Listed here are 9 crystals that contain selenium with their formation energy and band gap, all calculated at the r2SCAN level using the unnamed code.

```
crystal              formation energy (eV/atom)  band gap (eV)
Th4Se3SO4 (I4mm)                          -3.26            1.3
SrGeSe3 (R32)                             -0.78            0.0
LuAuSeS (I4_1md)                          -1.20            0.0
GaAgSe2 (I-42d)                           -0.54            0.8
MgZn3Cd2Se6 (P31m)                        -0.90            1.6
Sc2SeS (R-3m)                             -2.01            0.0
Zn2AlAgSe2S2 (Fmm2)                       -0.86            2.0
Na4SeSO8 (F222)                           -1.73            4.6
Pb4TeSe2S (P3m1)                          -0.49            1.3
```

Across these crystals, the band gap shows no clear trend with the formation energy.